## Calculated mean nearest-neighbour distance and density of crystals of two elements

Calculations with LDA, run in GPAW 26.7.0, supplied the mean nearest-neighbour distance and density of the 11 crystals of two elements collected in the table below. The mean atomic mass does not come from the calculations at all but simply from the composition in the formula.

\begin{tabular}{lrrr}
\hline
crystal & mean nearest-neighbour distance (Å) & mean atomic mass (u) & density (g/cm³) \\
\hline
NiCu (P4/mmm) & 2.439 & 61.12 & 9.725 \\
NbO2 (rutile) & 1.989 & 41.63 & 6.132 \\
HfSi (Pnma) & 2.552 & 103.29 & 10.482 \\
Pt3Si7 (Im-3m) & 2.456 & 78.18 & 8.392 \\
InAu (P6/mmm) & 2.835 & 155.89 & 11.863 \\
AgPt (P-3m1) & 2.743 & 151.48 & 16.506 \\
SrTl (CsCl type) & 3.423 & 146.00 & 7.852 \\
Ir2Ru (Amm2) & 2.652 & 161.84 & 19.850 \\
TiO (NiAs type) & 2.106 & 31.93 & 5.787 \\
SiTe2 (Ibam) & 2.517 & 94.43 & 5.073 \\
Li3Au (Fm-3m) & 2.656 & 54.45 & 6.272 \\
\hline
\end{tabular}

Of all the crystals listed, Ir2Ru has the highest density, namely 19.850 g/cm³, and SiTe2 the lowest, namely 5.073 g/cm³. There is a general trend linking the two properties. Crystals whose mean atomic mass is higher mostly have a density that is higher too. Not every crystal follows suit. Although SiTe2 exceeds Li3Au in mean atomic mass, with 94.43 u against 54.45 u, its density of 5.073 g/cm³ is lower than that of Li3Au, which is 6.272 g/cm³. Density is mean atomic mass divided by volume per atom, so heavier atoms do not guarantee a denser crystal if they are spread out enough. That is what happens with SiTe2: its volume per atom is 30.91 Å³, while that of Li3Au is 14.42 Å³.